Computed values for crystals that contain hydrogen: volume per atom, density and band gap

For 8 crystals that contain hydrogen we have calculated the volume per atom, density and band gap with PBEsol+D3(BJ), using VASP 6.6.1, and the results are collected in the following table.

| crystal | volume per atom (Å³) | density (g/cm³) | band gap (eV) |
|---|---|---|---|
| LiHO (P4/nmm) | 7.948 | 1.67 | 4.33 |
| NaAlH4 (I4_1/a) | 10.269 | 1.46 | 4.27 |
| MgAl2H8 (P-3m1) | 11.534 | 1.13 | 4.31 |
| KCdHCO3 (P-6m2) | 12.902 | 3.91 | 1.39 |
| NaHS (Pbcm) | 15.409 | 2.01 | 3.19 |
| NaHS (P2_1/m) | 15.526 | 2.00 | 3.35 |
| NaHS (R3m) | 15.531 | 2.00 | 3.25 |
| SrAlSiH (P3m1) | 17.572 | 3.39 | 0.32 |

- The band gap spans a range from 0.32 eV for SrAlSiH up to 4.33 eV for LiHO.
- The density tends to run against the band gap. Crystals whose band gap is larger mostly show a lower density, though not in every case.
- LiHO is an exception: its band gap is larger than that of NaAlH4 (4.33 eV against 4.27 eV), yet its density is higher, 1.67 g/cm³ against 1.46 g/cm³.